# Calculated surface energy and mean nearest-neighbour distance of films with (11-20) faces

The table lists the surface energy and mean nearest-neighbour distance of 12 films with (11-20) faces. All values were calculated with PET-MAD-S 1.6 in UPET.

<table>
<tr><th>crystal</th><th>crystal structure</th><th>film</th><th>surface energy (J/m²)</th><th>mean nearest-neighbour distance (Å)</th></tr>
<tr><td>TiTaNbC3(11-20)</td><td>P3m1</td><td>6.2 Å</td><td>3.618</td><td>2.070</td></tr>
<tr><td>HfTaNb2N4(11-20)</td><td>P3m1</td><td>7.5 Å</td><td>2.717</td><td>2.123</td></tr>
<tr><td>AlB2(11-20)</td><td>P6/mmm</td><td>7.5 Å</td><td>2.421</td><td>1.919</td></tr>
<tr><td>ZnGeN2(11-20)</td><td>R3m</td><td>8.1 Å</td><td>1.385</td><td>1.841</td></tr>
<tr><td>Al5Sb2P3(11-20)</td><td>R3m</td><td>6.1 Å</td><td>0.744</td><td>2.403</td></tr>
<tr><td>AuSn(11-20)</td><td>NiAs type</td><td>6.5 Å</td><td>0.731</td><td>2.807</td></tr>
<tr><td>Mg2PCl(11-20)</td><td>P3m1</td><td>7.9 Å</td><td>0.683</td><td>2.463</td></tr>
<tr><td>GaAlSb2(11-20)</td><td>R3m</td><td>6.5 Å</td><td>0.634</td><td>2.645</td></tr>
<tr><td>AlGaInSb3(11-20)</td><td>P3m1</td><td>4.4 Å</td><td>0.461</td><td>2.650</td></tr>
<tr><td>In3AsPN(11-20)</td><td>P3m1</td><td>4.0 Å</td><td>0.404</td><td>2.300</td></tr>
<tr><td>NaBiSeS(11-20)</td><td>R3m</td><td>4.1 Å</td><td>0.294</td><td>2.608</td></tr>
<tr><td>Cd3Te2Se(11-20)</td><td>P3m1</td><td>9.2 Å</td><td>0.276</td><td>2.703</td></tr>
</table>

By mean nearest-neighbour distance, AuSn(11-20) comes out on top with 2.807 Å and ZnGeN2(11-20) at the bottom with 1.841 Å. Crystals with a larger mean nearest-neighbour distance tend to have a lower surface energy. AuSn(11-20) and In3AsPN(11-20) are an exception. AuSn(11-20) has a larger mean nearest-neighbour distance than In3AsPN(11-20) (2.807 Å and 2.300 Å), but a higher surface energy (0.731 J/m² and 0.404 J/m²).